This table gathers the band gap, ionisation energy and electron affinity of 9 films with (110) faces, all computed at the rSCAN level with GPAW 26.7.0. Relaxation of the crystal structures preceded these calculations and was carried out with r2SCAN.

```
crystal	crystal structure	film	band gap (eV)	ionisation energy (eV)	electron affinity (eV)
AgGaS2(110)	I-42d	12.0 Å	2.0	6.3	4.264
AlAs(110)	zinc blende	8.1 Å	1.5	5.7	4.201
Al3As2P(110)	–	12 Å, P at the surface	1.4	5.7	4.325
GaP(110)	zinc blende	9.7 Å	1.3	5.7	4.383
HgSe(110)	zinc blende	10.9 Å	0.6	5.6	4.980
NaLiSiH6(110)	F-43m	10.0 Å	2.3	5.1	2.792
Al3SbAs2(110)	–	12 Å, Sb at the surface	0.7	5.0	4.283
Al3As2N(110)	–	12 Å, N at the surface	0.2	4.8	4.565
SnC(110)	zinc blende	8.9 Å, H-capped	2.1	4.7	2.630
```

Crystals with a larger electron affinity tend, on the whole, to have a smaller band gap. One departure from the rule concerns AgGaS2(110) and AlAs(110). Although AgGaS2(110) has the larger electron affinity (4.264 eV, compared with 4.201 eV), its band gap of 2.0 eV is larger than the 1.5 eV of AlAs(110). The largest electron affinity in the table belongs to HgSe(110) (4.980 eV), the smallest to SnC(110) (2.630 eV). Similar electron affinities of 4.264 eV and 4.283 eV conceal a clear difference in band gap between AgGaS2(110) and Al3SbAs2(110): 2.0 eV compared with 0.7 eV.